Electron mean free path at 300 K, c-axis phonon-limited resistivity at 300 K and density for a set of crystals that contain aluminium

Using the unnamed code with PBEsol, I obtained electron mean free path at 300 K, c-axis phonon-limited resistivity at 300 K and density for 9 crystals that contain aluminium. These are listed in the table.

```
crystal	electron mean free path at 300 K (nm)	c-axis phonon-limited resistivity at 300 K (μΩ cm)	density (g/cm³)
NbAl2Ru3 (P-3m1)	10	19.5	8.9
NbAl (I4_1/amd)	6	14.7	6.0
Al6Cu (R-3)	13	5.6	3.5
AlCuRh2 (P4/mmm)	7	13.1	9.6
Al5Pd (I4/mcm)	14	8.2	4.0
AlAg (P-3m1)	18	9.6	6.9
TaAlNiCu (P4mm)	5	23.4	10.4
TiAl5Co (P4/mmm)	13	15.5	3.8
SrAlSi (P-6m2)	4	105.0	3.3
```

Of all the crystals, TaAlNiCu has the highest density, at 10.4 g/cm³, and SrAlSi has the lowest, at 3.3 g/cm³. Comparing the density with the c-axis phonon-limited resistivity at 300 K, I find no consistent pattern.